For each of 12 crystals that contain tin, the workflow calculated the volume per atom, Young's modulus and formation energy with SevenNet-l3i5, using SevenNet. The results are collected in the following table.

```
crystal        structure  volume per atom (Å³)  Young's modulus (GPa)  formation energy (eV/atom)
CaSn2Pb           P4/mmm                  28.5                   22.1                      -0.348
ThNiSn      half-Heusler                  23.6                   94.5                      -0.704
Si6Ge5Sn            P31m                  22.8                   84.0                       0.087
HfSnS4                Pc                  20.9                   66.0                      -0.803
NiPdSn2           Pmc2_1                  18.5                   48.0                      -0.364
NiAg2Sn             Pmm2                  17.1                   52.8                       0.019
CoRu2Sn         P4_2/mmc                  14.8                   93.9                       0.144
SiGe2Sn3N8            Pm                  14.3                  118.8                       0.039
Ni4CuAuSn2          Amm2                  14.2                   84.0                      -0.118
Cr3Fe3Sn2           Amm2                  13.7                  121.2                       0.129
GaNi6Sn            P-6m2                  12.2                  145.3                      -0.240
HfGe2SnO8           Cmm2                  11.2                  263.1                      -2.041
```

Across the table, crystals with a larger volume per atom mostly have a lower Young's modulus, although the link is not strict. One exception is ThNiSn compared with NiAg2Sn. Although the volume per atom of ThNiSn is larger, at 23.6 Å³ against 17.1 Å³, its Young's modulus of 94.5 GPa is higher than the 52.8 GPa of NiAg2Sn. The highest Young's modulus in this set belongs to HfGe2SnO8 (263.1 GPa), and the lowest Young's modulus belongs to CaSn2Pb (22.1 GPa). It should be kept in mind that these results do not show whether the crystals can all be made, as some are purely theoretical.